Calculated formation energy, volume per atom and net spin moment per atom are given for 15 crystals of space group Fm-3m that contain germanium. The calculations were done with PBE in VASP.

| crystal | formation energy (eV/atom) | volume per atom (Å³) | net moment per atom (μB) |
|---|---|---|---|
| Sc6Ni16Ge7 | -0.602 | 13.57 | 0.00 |
| Zr6Ni16Ge7 | -0.598 | 13.62 | 0.00 |
| Ta6Co16Si6Ge | -0.543 | 12.07 | 0.00 |
| Nb6Ni16SiGe6 | -0.410 | 12.86 | 0.00 |
| Hf6Ni16GeSn6 | -0.384 | 15.03 | 0.00 |
| V6Co16Si6Ge | -0.380 | 11.44 | 0.00 |
| Ni21Ge2B6 | -0.280 | 9.86 | 0.01 |
| V6Ni16Ge7 | -0.239 | 12.39 | 0.32 |
| Cd6Ni16Ge7 | -0.215 | 13.54 | 0.00 |
| Mn6Ni16Ge7 | -0.213 | 12.52 | 0.80 |
| Co21Ge2B6 | -0.206 | 9.80 | 0.68 |
| V6Co8Ni8Ge7 | -0.177 | 12.23 | 0.13 |
| Nb6Cr8Co8Ge7 | -0.149 | 13.24 | 0.09 |
| V6Co7Ge16 | -0.010 | 14.31 | 0.26 |
| Cr6Co16Ge7 | 0.042 | 12.43 | 0.85 |

When the crystals are compared, a larger net spin moment per atom is usually matched by a higher formation energy. Against this tendency, the formation energy of V6Ni16Ge7 (-0.239 eV/atom) is lower than that of Nb6Cr8Co8Ge7 (-0.149 eV/atom), although V6Ni16Ge7 has a larger net spin moment per atom (0.32 μB against 0.09 μB).